The table lists maximum shift of a host atom and density of states near the Fermi level for 15 point defects in crystals that contain manganese. All values were calculated at the PBEsol level with Quantum ESPRESSO.

```
crystal,crystal structure,defect,max. shift of a host atom (Å),DOS within 0.4 eV of the Fermi level (states/eV per atom)
MnFeCo3Ni3,R-3m,"Fe-on-Mn antisite, cell of 32 atoms",0.02,1.1
MnNiSb,half-Heusler,"Sb vacancy, cell of 23 atoms",0.03,0.4
MnZn,CsCl type,"Mn-on-Zn antisite, cell of 32 atoms",0.05,0.7
MnGaCo2,Heusler,"Co-on-Ga antisite, cell of 32 atoms",0.06,0.8
Mn3Te2Se,P-3m1,"Mn vacancy (next to 3 Se and 3 Te), cell of 23 atoms",0.07,0.6
CaMn2Te3,P-3m1,"Ca vacancy, cell of 23 atoms",0.07,0.5
MnAu,CsCl type,"Au vacancy, cell of 31 atoms",0.08,0.6
MnGa,P4/mmm,"Ga-on-Mn antisite, cell of 32 atoms",0.10,0.5
MgMn4O8,R-3m,"Mn vacancy (site 2 of 2), cell of 25 atoms",0.11,0.4
MnPtSb,half-Heusler,"Pt-on-Sb antisite, cell of 24 atoms",0.11,0.4
MnTe,NiAs type,"Mn interstitial, cell of 33 atoms",0.16,0.9
MnO2,rutile,"Mn vacancy, cell of 23 atoms",0.18,0.5
MnB2,P6/mmm,"B interstitial, cell of 25 atoms",0.40,0.4
LaMnSi,P4/nmm,"La-on-Mn antisite, cell of 24 atoms",0.41,1.0
MnIrSb,half-Heusler,"Sb interstitial, cell of 25 atoms",2.50,0.5
```

Maximum shift of a host atom and density of states near the Fermi level show no clear relation in this table.